Here we collect 9 crystals that contain gallium and list their formation energy, volume per atom and maximum zone-centre phonon frequency without LO shift. All values were calculated with r2SCAN, using the unnamed code. Keep in mind that such calculations say nothing about whether every one of these crystals can actually be made, and some are known only on paper.

\begin{tabular}{lrrrr}
\hline
crystal & structure & formation energy (eV/atom) & volume per atom (Å³) & max. phonon at Γ, no LO shift (cm⁻¹) \\
\hline
Ga7Sb6As & R3m & -0.2483 & 27.971 & 251 \\
Al3GaAsP3 & Pmm2 & -0.6562 & 21.045 & 464 \\
GaMoO4 & Cmmm & -2.0433 & 10.422 & 835 \\
GaCd2AgSe4 & I-42m & -0.6512 & 26.837 & 236 \\
AlGa3InAs5 & R3m & -0.4571 & 23.897 & 372 \\
Ga2In3As5 & Imm2 & -0.4009 & 26.084 & 252 \\
Al3Ga2InSb6 & Pm & -0.2422 & 30.153 & 325 \\
Al4GaSb5 & I-4 & -0.2615 & 29.349 & 314 \\
Ga2AsP & Pmn2\_1 & -0.4852 & 21.449 & 371 \\
\hline
\end{tabular}

If we sort the table by maximum zone-centre phonon frequency without LO shift, GaMoO4 comes out on top with 835 cm⁻¹ and GaCd2AgSe4 at the bottom with 236 cm⁻¹. Compare maximum zone-centre phonon frequency without LO shift and volume per atom and you find that the higher the maximum zone-centre phonon frequency without LO shift, the smaller the volume per atom, in most but not all cases. The tendency does not hold everywhere. Take Al3Ga2InSb6 and GaCd2AgSe4: Al3Ga2InSb6 has the higher maximum zone-centre phonon frequency without LO shift, 325 cm⁻¹ against 236 cm⁻¹, but its volume per atom of 30.153 Å³ is larger than the 26.837 Å³ of GaCd2AgSe4.